Crystals that contain tellurium: maximum atomic spin moment and band gap

We calculated the maximum atomic spin moment and band gap of 8 crystals that contain tellurium with HSEsol, using VASP. The table collects the results. Structure relaxation was done separately, with r2SCAN.

| crystal | structure | max. spin moment of an atom (μB) | band gap (eV) |
|---|---|---|---|
| VTeO4 | P2_1/c | 1.02 | 2.4 |
| Fe2TeO6 | P4_2/mnm | 4.26 | 2.2 |
| Mn3TeO6 | R-3 | 4.58 | 1.9 |
| Ba2MnTeO6 | Fm-3m | 4.55 | 1.8 |
| Mn2TeSe | P4/mmm | 4.46 | 1.3 |
| Fe2TeSe6 | P4_2/mnm | 3.16 | 0.0 |
| Fe2TeS6 | P4_2/mnm | 3.02 | 0.0 |
| FeTe | NiAs type | 3.15 | 0.0 |

No clear link between the maximum atomic spin moment and the band gap shows up in these rows.